Computed gap between filled and empty levels and maximum atomic spin moment: point defects in crystals that contain lead

The table lists gap between filled and empty levels and maximum atomic spin moment for 6 point defects in crystals that contain lead, calculated with r2SCAN in VASP. Relaxation of the structures was done earlier with PBEsol.

| crystal | crystal structure | defect | gap between filled and empty levels (eV) | max. spin moment of an atom (μB) |
|---|---|---|---|---|
| ZrTi2Pb3O9 | Pm | Nb-doped, cell of 30 atoms | 0.00 | 0.27 |
| V2Pb3O8 | C2 | Bi-doped, cell of 26 atoms | 0.00 | 0.29 |
| PbI2 | – | Bi-doped, sheet, cell of 36 atoms | 0.23 | 0.40 |
| PbF2 | Pnma | 12.5% In | 0.83 | 0.47 |
| ZrTiPb2O6 | Amm2 | 8.33% N | 0.24 | 0.52 |
| VPbO3 | P4mm | N-doped, cell of 30 atoms | 0.58 | 0.96 |

Crystals whose maximum atomic spin moment is larger tend to have a larger gap between filled and empty levels as well. Compared with PbF2 with 12.5% In, ZrTiPb2O6 with 8.33% N has a larger maximum atomic spin moment (0.52 μB, 0.47 μB) and still a smaller gap between filled and empty levels (0.24 eV, 0.83 eV).